Effective hole mass and band gap of crystals that contain magnesium

For 15 crystals that contain magnesium, the table gives the effective hole mass and band gap as r2SCAN calculations in the unnamed code yield them. The calculations say nothing about whether each of these crystals can be made, and some remain purely on paper.

| crystal | structure | hole mass (mₑ) | band gap (eV) |
|---|---|---|---|
| MgCu2GeTe4 | I-42m | 0.159 | 0.36 |
| Mg4CdHg5Te10 | C2 | 0.203 | 0.84 |
| MgZnCd4Te6 | Cm | 0.256 | 1.44 |
| MgZn4Te5 | R3m | 0.274 | 1.83 |
| MgZn4Te5 | I-4m2 | 0.277 | 1.92 |
| KLuMgH6 | P3m1 | 0.399 | 1.87 |
| MgZn3Pb2Se6 | P31m | 0.484 | 1.03 |
| Sr2MgS3 | P-3m1 | 0.557 | 2.93 |
| MgZn2CdS4 | P3m1 | 0.592 | 2.19 |
| Mg2InAgS4 | I-42m | 0.639 | 2.22 |
| MgHfAl2O6 | R32 | 0.845 | 4.53 |
| La4MgS6O | P6_3mc | 0.886 | 3.17 |
| MgZr2PbS6 | Pmm2 | 0.991 | 1.83 |
| SrMgO2 | P4/mmm | 1.072 | 2.60 |
| Mg4Zn2CdO7 | C2/m | 1.244 | 2.29 |

At the top of the range in effective hole mass stands Mg4Zn2CdO7 with 1.244 mₑ. At the bottom stands MgCu2GeTe4 with 0.159 mₑ. Crystals with a larger band gap tend to have a larger effective hole mass as well.

One exception involves Sr2MgS3 and MgZr2PbS6. Although Sr2MgS3 has the larger band gap, with 2.93 eV against 1.83 eV, its effective hole mass of 0.557 mₑ is smaller than that of MgZr2PbS6, 0.991 mₑ. Of the crystals in the table, 4 contain oxygen. Their mean effective hole mass is 1.012 mₑ, against 0.439 mₑ for the remainder.